Listed below are 6 crystals that contain silicon. Their c-axis Drude plasma energy, basal-plane product of resistivity and mean free path and mean nearest-neighbour distance were calculated in SIESTA 5.4.2 with PBE.

| crystal | structure | c-axis Drude plasma energy (eV) | basal-plane product of resistivity and mean free path (×10⁻¹⁶ Ω m²) | mean nearest-neighbour distance (Å) |
|---|---|---|---|---|
| WSiC2 | P3m1 | 3.8 | 17.4 | 1.952 |
| TaSiC2 | P3m1 | 3.9 | 14.8 | 1.977 |
| WSi2 | I4/mmm | 3.0 | 54.8 | 2.621 |
| CaSi2 | R-3m | 2.8 | 48.1 | 2.652 |
| SrAlSi | P-6m2 | 3.3 | 16.4 | 2.787 |
| SrCdSi | P-6m2 | 2.3 | 28.2 | 2.903 |

WSi2 tops the table in basal-plane product of resistivity and mean free path with 54.8 ×10⁻¹⁶ Ω m², and TaSiC2 comes last with 14.8 ×10⁻¹⁶ Ω m². Mostly, a crystal with a higher c-axis Drude plasma energy has a smaller basal-plane product of resistivity and mean free path. Against the trend, WSi2 has a higher c-axis Drude plasma energy than SrCdSi, 3.0 eV against 2.3 eV, while its basal-plane product of resistivity and mean free path of 54.8 ×10⁻¹⁶ Ω m² is larger than the 28.2 ×10⁻¹⁶ Ω m² of SrCdSi.